# Calculated density and volume per atom of crystals of four elements

Calculated with AM05 in VASP 6.6.1, the density and volume per atom of 10 crystals of four elements are set out below. The column of mean atomic mass follows directly from each formula rather than from the calculations. These results say nothing about whether each crystal can be synthesised, and some of the structures exist only in theory.

| crystal | structure | density (g/cm³) | mean atomic mass (u) | volume per atom (Å³) |
|---|---|---|---|---|
| YMgAuPb | F-43m | 9.5 | 129.3 | 22.7 |
| Si6GeSnO16 | Fmmm | 4.9 | 25.7 | 8.6 |
| NbMoSi2Ge2 | Cm | 7.4 | 65.0 | 14.6 |
| Al6Co2RhRu3 | Cmmm | 7.5 | 57.2 | 12.6 |
| K2NaBiF6 | P4/mmm | 3.6 | 42.4 | 19.3 |
| GeBi2Te2Se2 | I-4m2 | 7.0 | 129.1 | 30.4 |
| BaPbPBr | Pmm2 | 4.3 | 113.9 | 44.4 |
| SiGeN2O | Cm | 3.7 | 28.9 | 13.0 |
| CoNiCu3Pt | P4mm | 11.9 | 83.9 | 11.7 |
| Cu3AsSe2S2 | Cmm2 | 5.2 | 61.0 | 19.5 |

Of the crystals listed, BaPbPBr has the largest volume per atom (44.4 Å³) and Si6GeSnO16 the smallest volume per atom (8.6 Å³). On the whole, a higher mean atomic mass goes with a larger volume per atom.

Compare CoNiCu3Pt with K2NaBiF6: the mean atomic mass is 83.9 u for CoNiCu3Pt and 42.4 u for K2NaBiF6, so higher for CoNiCu3Pt, whereas the volume per atom of CoNiCu3Pt, 11.7 Å³, is smaller than that of K2NaBiF6, 19.3 Å³. Taking the 3 crystals that contain silicon separately gives a mean volume per atom of 12.1 Å³, while the remaining crystals average 22.9 Å³.